These 11 crystals of three elements are listed with their band gaps, which we calculated with HSE06@PBE in GPAW. We used structures already relaxed with r2SCAN and did not relax them again. No calculation is needed for the mean atomic mass, since the formula fixes it.

| crystal | mean atomic mass (u) | band gap (eV) |
|---|---|---|
| Cs2ZnBr4 (Pnma) | 93 | 5.06 |
| Zn2TeSe (R3m) | 84 | 1.36 |
| KAuS (Cmcm) | 89 | 2.96 |
| BaZrO3 (cubic perovskite) | 55 | 5.02 |
| Cd4TeS3 (Cm) | 84 | 1.15 |
| Al3Sb2As (Cc) | 67 | 1.77 |
| GeSn3O8 (Immm) | 46 | 2.78 |
| NaSbO2 (C2/c) | 44 | 2.27 |
| ZnCd2S3 (I-4m2) | 64 | 2.26 |
| TaNb3N4 (C2) | 64 | 0.84 |
| Ge2SiN4 (Pm) | 33 | 4.42 |

There is no clear pattern between mean atomic mass and band gap across these crystals. Cs2ZnBr4 has the largest band gap in the table, 5.06 eV, while TaNb3N4 has the smallest, 0.84 eV.